Table of surface energy, electron affinity and ionisation energy, films that contain titanium

Listed here are 9 films that contain titanium together with their surface energy, electron affinity and ionisation energy, each calculated with PBE in GPAW with local orbitals.

| crystal | crystal structure | film | surface energy (J/m²) | electron affinity (eV) | ionisation energy (eV) |
|---|---|---|---|---|---|
| TiPtGe(110) | half-Heusler | 4.2 Å | 1.8 | 4.16 | 4.30 |
| TiS(11-20) | WC type | 6.5 Å | 1.6 | 3.82 | 3.84 |
| TiSiO4(100) | Pmn2_1 | 8.5 Å | 1.4 | 4.10 | 6.17 |
| TiPtSiGe(100) | Pmn2_1 | 3.7 Å | 1.3 | 4.06 | 4.12 |
| ZrTiO4(100) | I-4m2 | 5.9 Å | 0.7 | 4.23 | 6.69 |
| TiS2(001) | Fd-3m | 4.9 Å | 0.4 | 5.25 | 5.96 |
| TiO2(010) | Pnma | 3.8 Å | 0.3 | 4.25 | 7.71 |
| TiSnS4(110) | Imma | 10.2 Å | 0.3 | 5.38 | 6.19 |
| HfTiS4(010) | Pc | 6.2 Å | 0.2 | 5.34 | 6.58 |

Of the crystals in the table, TiPtGe(110) has the highest surface energy (1.8 J/m²) and HfTiS4(010) the lowest (0.2 J/m²). Crystals with a larger electron affinity tend to have a lower surface energy. The tendency does not hold for TiPtGe(110) and TiPtSiGe(100). Although the electron affinity of TiPtGe(110) is larger (4.16 eV, compared with 4.06 eV), its surface energy of 1.8 J/m² is higher than the 1.3 J/m² of TiPtSiGe(100).